## Data brief: volume per atom, density, formation energy and band gap of crystals of space group Pmn2_1

Below are 7 crystals of space group Pmn2_1 with their volume per atom, density, formation energy and band gap. All values were calculated with PBE+D3(BJ) using the unnamed code.

| crystal | volume per atom (Å³) | density (g/cm³) | formation energy (eV/atom) | band gap (eV) |
|---|---|---|---|---|
| TaRhTe4 | 25.11 | 8.75 | -0.3981 | 0.000 |
| ZrWTe4 | 26.03 | 8.35 | -0.3557 | 0.000 |
| WMoTe4 | 24.51 | 8.92 | -0.1629 | 0.000 |
| CdSe5 | 31.94 | 4.39 | 0.0615 | 0.430 |
| Mo2TeS3 | 19.04 | 6.04 | -0.8128 | 0.589 |
| CdS5 | 27.75 | 2.72 | -0.0724 | 0.953 |
| HgSO4 | 13.16 | 6.24 | -1.0710 | 1.444 |

- The largest volume per atom belongs to CdSe5 and the smallest volume per atom to HgSO4.
- As a tendency, a larger volume per atom goes with a higher formation energy.
- For TaRhTe4 and WMoTe4 the order is different: TaRhTe4 has the larger volume per atom (25.11 Å³ versus 24.51 Å³), while its formation energy (-0.3981 eV/atom) is lower than that of WMoTe4 (-0.1629 eV/atom).
- Crystals that contain sulfur (3 in the table) average 19.98 Å³ in volume per atom, and the rest 26.90 Å³.

Measured band gaps are usually larger than those calculated with PBE+D3(BJ).